### Results for bromine-doped crystals: distance to the site's neighbours and change in volume per atom

Every value in the table below is a calculated one: VASP was used with PBEsol to obtain the distance to the site's neighbours and change in volume per atom of 19 bromine-doped crystals.

| crystal | crystal structure | defect | mean distance to neighbours (Å) | change in volume (%) |
|---|---|---|---|---|
| SrO | rock salt | Br-doped, cell of 32 atoms | 2.830 | 4.0 |
| Zn2Cd4Se3S3 | P3m1 | Br-doped, cell of 36 atoms | 2.811 | 2.8 |
| Mg4Te2SeS | Amm2 | Br-doped, cell of 32 atoms | 2.836 | 2.7 |
| HgS | zinc blende | Br-doped, cell of 32 atoms | 2.930 | 2.4 |
| MgZnCdS3 | P3m1 | Br-doped, cell of 24 atoms | 2.773 | 2.4 |
| KCrAs2S7 | C2 | Br-doped, cell of 33 atoms | 2.752 | 1.8 |
| ZnCu2SnSe3S | Cm | Br-doped, cell of 32 atoms | 2.692 | 1.5 |
| Cd3Hg3Se5S | P3m1 | Br-doped, cell of 36 atoms | 2.890 | 1.5 |
| Cd3Hg3Se4S2 | P3m1 | Br-doped, cell of 36 atoms | 2.945 | 1.4 |
| PdSbSe | P2_13 | Br-doped, cell of 24 atoms | 2.727 | 1.2 |
| SrCl2 | Pnnm | Br-doped, cell of 24 atoms | 3.006 | 1.2 |
| PdSe2 | Pa-3 | Br-doped, cell of 24 atoms | 2.739 | 0.4 |
| Sc2S3 | C2/m | Br-doped, cell of 30 atoms | 2.766 | 0.1 |
| AgAuTe4 | P2/c | Br-doped, cell of 24 atoms | 2.857 | 0.0 |
| InTe | I4/mcm | Br-doped, cell of 32 atoms | 2.828 | −0.1 |
| Mg3Cu2As2Te | P4/mmm | Br-doped, cell of 32 atoms | 2.817 | −1.0 |
| PdSeS | P2_1/c | Br-doped, cell of 24 atoms | 2.615 | −1.3 |
| LiCu3I4 | P-43m | Br-doped, cell of 32 atoms | 2.484 | −1.3 |
| KNaI2 | R-3m | Br-doped, cell of 28 atoms | 3.218 | −1.4 |

In this table the change in volume per atom and the distance to the site's neighbours show no clear relation to each other. The distance to the site's neighbours is largest for Br-doped KNaI2 (3.218 Å) and smallest for Br-doped LiCu3I4 (2.484 Å). The 3 crystals that contain copper have a mean distance to the site's neighbours of 2.664 Å, while the rest average 2.845 Å.